# Band gap, bulk modulus and estimated Vickers hardness of crystals of space group Pmm2 that contain arsenic

The table below holds calculated values of band gap, bulk modulus and estimated Vickers hardness for 7 crystals of space group Pmm2 that contain arsenic. All of them come from PBEsol runs in Quantum ESPRESSO 7.5.

```
crystal      band gap (eV)  bulk modulus (GPa)  estimated Vickers hardness (GPa)
GaInAsP                0.2                  68                                 5
B3AsP2                 1.0                 160                                23
Al2In2Sb3As            0.3                  51                                 4
Al4As3P                1.2                  75                                 6
BAsC2                  0.0                 230                                31
AlInAsP                1.0                  70                                 5
Al3InSb2As2            0.4                  58                                 5
```

Knowing the bulk modulus tells us little about the band gap here. We split the table: the 4 crystals that contain phosphorus average 0.8 eV in band gap, the others 0.2 eV.